Worked example with crystals that contain iron: net spin moment per atom and density of states near the Fermi level

Below you will find 12 crystals that contain iron. Their net spin moment per atom and density of states near the Fermi level were calculated with vdW-DF-C09, and SIESTA was the program used. The structures used here were relaxed beforehand with a different method, PBE.

<table>
<tr><th>crystal</th><th>structure</th><th>net moment per atom (μB)</th><th>DOS within 0.2 eV of the Fermi level (states/eV per atom)</th></tr>
<tr><td>FeNi5</td><td>P-3m1</td><td>0.95</td><td>1.40</td></tr>
<tr><td>FeNiIr2</td><td>P4/mmm</td><td>0.84</td><td>1.26</td></tr>
<tr><td>Fe5Co2Ni2Pd</td><td>P4/mmm</td><td>1.88</td><td>1.15</td></tr>
<tr><td>Fe2Co2Ni</td><td>C2/m</td><td>1.81</td><td>0.96</td></tr>
<tr><td>Fe2Co2N</td><td>P4/mmm</td><td>1.55</td><td>0.93</td></tr>
<tr><td>FeNi</td><td>R-3m</td><td>1.61</td><td>0.91</td></tr>
<tr><td>FeNi</td><td>C2/m</td><td>1.63</td><td>0.88</td></tr>
<tr><td>FeNi</td><td>WC type</td><td>1.59</td><td>0.88</td></tr>
<tr><td>FePt</td><td>P4/mmm</td><td>1.64</td><td>0.68</td></tr>
<tr><td>FeNi</td><td>P4/mmm</td><td>1.64</td><td>0.64</td></tr>
<tr><td>LiFeAs</td><td>P4/nmm</td><td>0.10</td><td>0.60</td></tr>
<tr><td>Cr2FeSe2S2</td><td>C2/m</td><td>0.29</td><td>0.56</td></tr>
</table>

Next, look at net spin moment per atom against density of states near the Fermi level. Here the values do not follow any clear pattern. The highest density of states near the Fermi level belongs to FeNi5, at 1.40 states/eV per atom. At the other end sits Cr2FeSe2S2, whose density of states near the Fermi level of 0.56 states/eV per atom is the lowest in the table. Here is another way to group the data. Taking only the 8 crystals that contain nickel, the mean density of states near the Fermi level is 1.01 states/eV per atom. All the others give 0.69 states/eV per atom.